## Crystals that contain bromine: calculated band gap, maximum zone-centre phonon frequency without LO shift, mean nearest-neighbour distance and formation energy

We begin with a table of 10 crystals that contain bromine. It shows the band gap, maximum zone-centre phonon frequency without LO shift, mean nearest-neighbour distance and formation energy of each crystal, calculated in VASP 6.6.1 with PBE+D3(BJ).

```
crystal	structure	band gap (eV)	max. phonon at Γ, no LO shift (cm⁻¹)	mean nearest-neighbour distance (Å)	formation energy (eV/atom)
CuAuBr2	P-4m2	0.280	158.4	2.6997	-0.10
Hg2AsBr	R3m	0.000	186.2	2.6653	-0.13
ZnCdAsBr	R3m	0.000	253.1	2.5080	-0.27
Zn2PBr	P3m1	0.000	353.2	2.3653	-0.40
Zn2PBr	R3m	0.000	353.1	2.3611	-0.41
SbBr3	C2/m	2.183	194.4	2.8237	-0.83
TiPBr	P3m1	1.101	389.9	2.4826	-0.88
ZnCdI2Br2	Pmm2	1.942	210.8	2.6099	-0.92
In2IBrO2	P4mm	0.000	559.8	2.5370	-1.13
Sr2I3Br	P3m1	3.787	156.0	3.2064	-2.10
```

If we separate the 3 crystals that contain iodine from the rest, we find an average band gap of 1.910 eV for this group and 0.509 eV for the remaining crystals. In most cases, a crystal whose band gap is larger also has a mean nearest-neighbour distance that is larger. The tendency does not hold for every pair. Compare TiPBr and Hg2AsBr: TiPBr has the larger band gap (1.101 eV against 0.000 eV), while its mean nearest-neighbour distance is smaller (2.4826 Å against 2.6653 Å).

These results do not settle whether each crystal can be made in practice. Some of the crystals considered here exist only on paper.